## Computed ionisation energy, band gap and electron affinity for a set of single layers

Here we compare 15 single layers in terms of their ionisation energy, band gap and electron affinity. The values were computed with LDA, using GPAW with local orbitals. These calculations start from structures previously relaxed with PBE+D3(BJ).

```
crystal    ionisation energy (eV)  band gap (eV)  electron affinity (eV)
ZrHfSe3S                    5.782           0.34                    5.44
WMoS4                       6.091           1.80                    4.29
BiSbTeSe2                   5.615           0.84                    4.78
AgBiP2Se6                   5.578           1.28                    4.30
Pt3Se4S2                    6.070           1.46                    4.61
GaTe                        5.260           1.45                    3.81
GaSe                        5.818           1.88                    3.94
AgSbBr4                     5.934           1.12                    4.81
ZnCdCl4                     8.065           3.99                    4.08
As2Se3                      5.237           1.52                    3.71
BiSbTe3                     5.129           0.81                    4.32
HfO2                        8.425           4.68                    3.74
WMo2S6                      6.137           1.81                    4.33
NbInP2Br2                   5.960           0.35                    5.61
P                           4.977           0.79                    4.19
```

There is a general tendency for the electron affinity to be smaller where the band gap is larger. One exception is Pt3Se4S2: its band gap of 1.46 eV is larger than that of P (0.79 eV), but its electron affinity, 4.61 eV, is larger than the 4.19 eV of P. For ZnCdCl4 and As2Se3, the band gap values are 3.99 eV and 1.52 eV, respectively, so ZnCdCl4 has the larger band gap. Its electron affinity of 4.08 eV is nevertheless larger than the 3.71 eV of As2Se3, which again goes against the tendency. The band gap is largest for HfO2 (4.68 eV) and smallest for ZrHfSe3S (0.34 eV).